## Crystals of three elements: transverse speed of sound and volume per atom

The table below gathers 9 crystals of three elements and gives their transverse speed of sound and volume per atom, all calculated with PBEsol in the unnamed plane-wave code.

```
crystal            transverse speed of sound (km/s)  volume per atom (Å³)
AlAgTe2 (P3m1)                                 1.64                26.118
BaCd2As2 (P-3m1)                               2.13                26.617
HfZnO3 (R-3)                                   2.17                11.443
MnNiSn (P6_3/mmc)                              2.32                14.361
GaInAs2 (P-4m2)                                2.43                25.351
TiGa2Ag (P4/mmm)                               2.67                15.573
Fe2NiPd5 (I4/mmm)                              2.82                13.517
VSnO4 (P-42_1m)                                4.12                10.894
TiAl2O5 (Cmcm)                                 5.17                10.163
```

At one end of the range stands TiAl2O5, whose transverse speed of sound of 5.17 km/s is the highest here. At the other end is AlAgTe2, with 1.64 km/s. The volume per atom and the transverse speed of sound tend to pull in opposite directions: where the volume per atom is larger, the transverse speed of sound is usually lower. Not every crystal follows suit. Although TiGa2Ag exceeds HfZnO3 in volume per atom, with 15.573 Å³ against 11.443 Å³, its transverse speed of sound of 2.67 km/s is higher than that of HfZnO3, which is 2.17 km/s. The 3 crystals in the table that contain oxygen have a mean transverse speed of sound of 3.82 km/s, compared with 2.33 km/s for the rest.